For 6 crystals of space group R3m, band gap and effective hole mass were computed at the PBEsol+D3(BJ) level with SIESTA, as listed below. Geometry relaxation was done separately, with PBEsol. The mean atomic mass is derived from the composition alone, not from the calculations.

```
crystal      mean atomic mass (u)  band gap (eV)  hole mass (mₑ)
Al2GaIn2As5                    73          0.326           0.091
Zn4HgS5                        62          1.050           0.468
ZnSiCS                         34          0.814           0.478
MgZnCd3Te5                    106          0.995           0.207
MgZn6O7                        38          0.989           0.558
Al3Ga5As4P4                    53          1.054           0.226
```

In this set, effective hole mass shows no clear dependence on band gap. Zn4HgS5 and Al3Ga5As4P4 have nearly the same band gap, 1.050 eV and 1.054 eV, but clearly different effective hole masses, 0.468 mₑ and 0.226 mₑ.

Calculations of this kind do not show whether all of these crystals can be made. Some of them exist only on paper.